Below are 12 films with (110) faces. Their work function and density of states near the Fermi level were calculated with BLYP. The program was VASP. The atomic positions and cells had already been relaxed with PBEsol.

```json
[
  {"crystal": "Al13Co6Ni3Pt2Ir6(110)", "crystal structure": "–", "film": "8 Å, Pt at the surface", "work function (eV)": 4.48, "DOS within 0.2 eV of the Fermi level (states/eV per atom)": 0.628},
  {"crystal": "CoGe(110)", "crystal structure": "C2/m", "film": "10.6 Å", "work function (eV)": 4.42, "DOS within 0.2 eV of the Fermi level (states/eV per atom)": 0.762},
  {"crystal": "Al2RhRu(110)", "crystal structure": "P4/mmm", "film": "4.2 Å", "work function (eV)": 4.39, "DOS within 0.2 eV of the Fermi level (states/eV per atom)": 0.963},
  {"crystal": "Mn2PdPt(110)", "crystal structure": "Pmmm", "film": "8.9 Å", "work function (eV)": 4.27, "DOS within 0.2 eV of the Fermi level (states/eV per atom)": 0.466},
  {"crystal": "TiRu(110)", "crystal structure": "CsCl type", "film": "8.6 Å", "work function (eV)": 4.23, "DOS within 0.2 eV of the Fermi level (states/eV per atom)": 0.773},
  {"crystal": "Al5Co2NiIr2(110)", "crystal structure": "–", "film": "8 Å, Al at the surface", "work function (eV)": 4.10, "DOS within 0.2 eV of the Fermi level (states/eV per atom)": 0.599},
  {"crystal": "NbZn2Fe(110)", "crystal structure": "P4/mmm", "film": "7.7 Å", "work function (eV)": 3.84, "DOS within 0.2 eV of the Fermi level (states/eV per atom)": 0.661},
  {"crystal": "MoSiGe(110)", "crystal structure": "I4mm", "film": "11.5 Å", "work function (eV)": 3.83, "DOS within 0.2 eV of the Fermi level (states/eV per atom)": 0.550},
  {"crystal": "TiSiGe(110)", "crystal structure": "F222", "film": "8.4 Å", "work function (eV)": 3.70, "DOS within 0.2 eV of the Fermi level (states/eV per atom)": 0.569},
  {"crystal": "TiH2(110)", "crystal structure": "fluorite", "film": "7.7 Å", "work function (eV)": 3.01, "DOS within 0.2 eV of the Fermi level (states/eV per atom)": 0.504},
  {"crystal": "BaCaSi4(110)", "crystal structure": "C222_1", "film": "13.0 Å", "work function (eV)": 2.43, "DOS within 0.2 eV of the Fermi level (states/eV per atom)": 0.304},
  {"crystal": "ZrTi2N2O(110)", "crystal structure": "I4mm", "film": "10.9 Å", "work function (eV)": 2.20, "DOS within 0.2 eV of the Fermi level (states/eV per atom)": 0.453}
]
```

Crystals with a larger work function mostly have a higher density of states near the Fermi level as well. Compare Al13Co6Ni3Pt2Ir6(110) with TiRu(110). Al13Co6Ni3Pt2Ir6(110) has a work function of 4.48 eV, TiRu(110) one of 4.23 eV. Still, Al13Co6Ni3Pt2Ir6(110) has a lower density of states near the Fermi level, with 0.628 states/eV per atom against 0.773 states/eV per atom. Group the crystals by whether they contain silicon. There are 3 that do, with a mean density of states near the Fermi level of 0.474 states/eV per atom. The others have a mean density of states near the Fermi level of 0.645 states/eV per atom.